For 8 point defects in crystals that contain titanium, the distance to the site's neighbours and change in volume per atom were calculated with VASP at the r2SCAN+D3(BJ) level. The results are given in the table.

<table>
<tr><th>crystal</th><th>crystal structure</th><th>defect</th><th>mean distance to neighbours (Å)</th><th>change in volume (%)</th></tr>
<tr><td>TiTe2</td><td>CdI2 type</td><td>Sb-doped, cell of 27 atoms</td><td>2.93</td><td>3.27</td></tr>
<tr><td>TiMoTe2S2</td><td>P3m1</td><td>Sb-doped, cell of 24 atoms</td><td>2.73</td><td>1.87</td></tr>
<tr><td>TiSe5</td><td>Cmcm</td><td>3.33% Te</td><td>2.71</td><td>1.00</td></tr>
<tr><td>TiSn2Se6</td><td>P-3m1</td><td>As-doped, cell of 36 atoms</td><td>2.71</td><td>−0.16</td></tr>
<tr><td>TiTaMo2S8</td><td>Pmm2</td><td>As-doped, cell of 48 atoms</td><td>2.67</td><td>0.30</td></tr>
<tr><td>TiPt3Se7S</td><td>Pm</td><td>7.14% Br</td><td>2.65</td><td>0.30</td></tr>
<tr><td>Zr2TiVS8</td><td>P-3m1</td><td>As-doped, cell of 36 atoms</td><td>2.56</td><td>−0.61</td></tr>
<tr><td>HfTi4Se5S5</td><td>P3m1</td><td>6.67% As</td><td>2.52</td><td>−0.61</td></tr>
</table>

The distance to the site's neighbours ranges from 2.52 Å for HfTi4Se5S5 with 6.67% As to 2.93 Å for Sb-doped TiTe2. The distance to the site's neighbours and the change in volume per atom are found to rise together in most cases. As-doped TiSn2Se6 goes against this: its distance to the site's neighbours is larger than that of As-doped TiTaMo2S8 (2.71 Å against 2.67 Å), yet its change in volume per atom is smaller (−0.16 % against 0.30 %). A mean distance to the site's neighbours of 2.63 Å is obtained for the 5 crystals that contain sulfur, compared with 2.78 Å for the rest.